## Table of volume per atom and density for crystals that contain silicon

The table lists the volume per atom and density of 11 crystals that contain silicon, calculated with PBE in VASP. The mean atomic mass was obtained from the formula of each crystal, not calculated.

| crystal | structure | mean atomic mass (u) | volume per atom (Å³) | density (g/cm³) |
|---|---|---|---|---|
| Si7N | Cmc2_1 | 26.33 | 17.2 | 2.5 |
| Si6As | P6mm | 34.78 | 17.6 | 3.3 |
| SiGe2 | P6_3/mmc | 57.78 | 18.0 | 5.3 |
| Si3Ge | P4/mmm | 39.22 | 16.1 | 4.0 |
| MnSi | CsCl type | 41.51 | 10.9 | 6.3 |
| IrRuSi3 | P4/mmm | 75.51 | 15.7 | 8.0 |
| HfTi2Si2 | P-6m2 | 66.08 | 24.0 | 4.6 |
| CsTiSi2 | P4mm | 59.24 | 25.8 | 3.8 |
| Si5C | P4/mmm | 25.41 | 12.7 | 3.3 |
| RuSi5 | P6/mmm | 40.25 | 15.1 | 4.4 |
| Si4B2F | spinel | 21.85 | 14.3 | 2.5 |

Across the table, a higher mean atomic mass and a higher density generally occur together. HfTi2Si2 runs against this trend: its mean atomic mass is higher than that of MnSi (66.08 u against 41.51 u), yet its density is lower (4.6 g/cm³ against 6.3 g/cm³). HfTi2Si2 is less dense than MnSi even though its atoms are heavier. The reason is that they take up more room, with a volume per atom of 24.0 Å³ against 10.9 Å³. A further departure occurs for CsTiSi2 and RuSi5: although CsTiSi2 has a higher mean atomic mass (59.24 u versus 40.25 u), its density (3.8 g/cm³) is lower than that of RuSi5 (4.4 g/cm³). Density is mean atomic mass over volume per atom, so the heavier atoms of CsTiSi2 are more than offset by their larger volume per atom (25.8 Å³ against 15.1 Å³). For this reason CsTiSi2 is less dense than RuSi5.